The table lists the density, elastic constant C12, elastic constant C11 and density of states near the Fermi level of 9 crystals with the fcc structure, all calculated with optB86b-vdW in VASP.

| crystal | density (g/cm³) | C12 (GPa) | C11 (GPa) | DOS within 0.2 eV of the Fermi level (states/eV per atom) |
|---|---|---|---|---|
| In | 7.18 | 40 | 40 | 0.46 |
| Ag | 10.48 | 96 | 130 | 0.27 |
| Ti | 4.71 | 101 | 138 | 1.68 |
| Au | 18.70 | 151 | 175 | 0.29 |
| Cu | 9.05 | 132 | 187 | 0.30 |
| Pd | 11.88 | 172 | 224 | 2.16 |
| Ni | 9.19 | 170 | 294 | 1.69 |
| Pt | 21.04 | 238 | 330 | 1.86 |
| Ru | 12.33 | 244 | 494 | 1.08 |

No crystal in the table had an elastic constant C11 above that of Ru, which was 494 GPa, or below that of In, which was 40 GPa. The elastic constant C12 tended to follow the elastic constant C11. Crystals whose elastic constant C11 was higher generally showed a higher elastic constant C12. One counterexample was Cu, whose elastic constant C11 of 187 GPa was higher than that of Au, at 175 GPa. Its elastic constant C12, 132 GPa, was nevertheless lower than the 151 GPa found for Au.